**Crystals of three elements, with calculated elastic constant C33, elastic constant C13 and elastic constant C44**

This table lists the elastic constant C33, elastic constant C13 and elastic constant C44 of 15 crystals of three elements. All values were calculated with MACE-MPA-0 in MACE.

| crystal | C33 (GPa) | C13 (GPa) | C44 (GPa) |
|---|---|---|---|
| InAgPb2 (P-6m2) | 51 | 29 | 12.0 |
| SiGePb (P3m1) | 80 | 34 | 12.1 |
| SrCaBr4 (R-3m) | 35 | 28 | 19.6 |
| Cd2SeS (P-4m2) | 53 | 40 | 20.9 |
| NaSrGa6 (P4/mmm) | 51 | 28 | 24.6 |
| KMg9Co2 (P6/mmm) | 22 | 23 | 27.2 |
| Ga2GeS (I-42d) | 69 | 45 | 27.4 |
| Ta3NbN4 (P3m1) | 283 | 212 | 40.1 |
| CoPtSi4 (P4/mmm) | 204 | 142 | 43.3 |
| Ti3Co7Mo3 (R3m) | 264 | 127 | 54.5 |
| MgSc2O4 (R3m) | 188 | 76 | 60.5 |
| Nb2Al3Co3 (P-4m2) | 194 | 126 | 75.3 |
| MnPdSi (P-62m) | 142 | 114 | 86.0 |
| NbV4N5 (R-3m) | 381 | 219 | 129.2 |
| Si4SnC5 (I-4m2) | 307 | 145 | 157.5 |

The elastic constant C44 ranges from 12.0 GPa for InAgPb2 to 157.5 GPa for Si4SnC5. Across the table, a higher elastic constant C33 tends to go with a higher elastic constant C44. Compare Ta3NbN4 with MnPdSi. Although Ta3NbN4 has the higher elastic constant C33 (283 GPa, against 142 GPa), its elastic constant C44 of 40.1 GPa is lower than the 86.0 GPa of MnPdSi.